For 6 crystals of space group I-4m2 that contain sulfur we calculated the density, band gap and mean nearest-neighbour distance with r2SCAN, using VASP. The results are collected in the table below. The mean atomic mass given in the table is derived from the composition alone and is not a result of the calculations.

| crystal | density (g/cm³) | mean atomic mass (u) | band gap (eV) | mean nearest-neighbour distance (Å) |
|---|---|---|---|---|
| Cd4TeSeS2 | 6.48 | 90.04 | 0.00 | 2.73 |
| TlAgS2 | 6.98 | 94.09 | 0.00 | 2.62 |
| Ge4TeSeS2 | 5.26 | 70.15 | 0.00 | 2.71 |
| CdHgSeS | 6.40 | 106.01 | 0.24 | 2.59 |
| ZnCd2SeS2 | 4.92 | 72.22 | 1.49 | 2.47 |
| Zn3TeS2 | 4.81 | 64.64 | 1.67 | 2.41 |

The mean nearest-neighbour distance broadly decreases as the band gap increases across the table.

It should be borne in mind that some of these crystals are purely hypothetical, and calculations of this type do not reveal which of them can be made.